## Table of lattice parameter a, density and minimum direct gap for crystals of space group P4mm that contain oxygen

For 15 crystals of space group P4mm that contain oxygen, we calculated the lattice parameter a, density and minimum direct gap with r2SCAN+rVV10, running the unnamed code. Here is what came out. Unlike the other columns, the mean atomic mass comes straight from the formula rather than from the calculations.

```
crystal    a (Å)  density (g/cm³)  mean atomic mass (u)  minimum direct gap (eV)
ZnCdSn2O4   3.90            6.691                  59.9                     1.35
SrSnO2      4.07            5.831                  59.6                     1.66
Sr2ZrPbO6   4.17            6.470                  57.0                     1.87
MgSn3O4     3.82            5.311                  55.6                     1.96
GeSnO2      3.67            6.040                  55.8                     2.12
LaBiI2O2    4.08            6.908                 105.6                     2.29
BaSrTi2O6   5.57            5.631                  41.7                     2.30
MgSnO2      3.81            4.189                  43.8                     2.46
CaTi2SnO6   3.80            4.721                  35.1                     2.67
SrTiO3      3.90            5.143                  36.7                     2.69
Sr2ZrTiO6   4.02            5.210                  41.0                     2.72
Ba2HfTiO6   5.73            7.260                  59.7                     2.99
PbZrO3      4.12            7.950                  69.3                     3.02
HfTiPb2O6   5.64            9.148                  73.7                     3.27
Ba2TiSnO6   5.71            6.650                  53.7                     3.51
```

The lattice parameter a ranges from 3.67 Å for GeSnO2 up to 5.73 Å for Ba2HfTiO6. On the whole, the lattice parameter a follows the density upward, although some crystals may not fit the trend. ZnCdSn2O4 and BaSrTi2O6 go against this. The density of ZnCdSn2O4 is higher (6.691 g/cm³ versus 5.631 g/cm³), but its lattice parameter a, 3.90 Å, is smaller than the 5.57 Å of BaSrTi2O6. Compare ZnCdSn2O4 and Ba2TiSnO6. Their density values, 6.691 g/cm³ and 6.650 g/cm³, are nearly equal, whereas their lattice parameter a values, 3.90 Å and 5.71 Å, are clearly apart.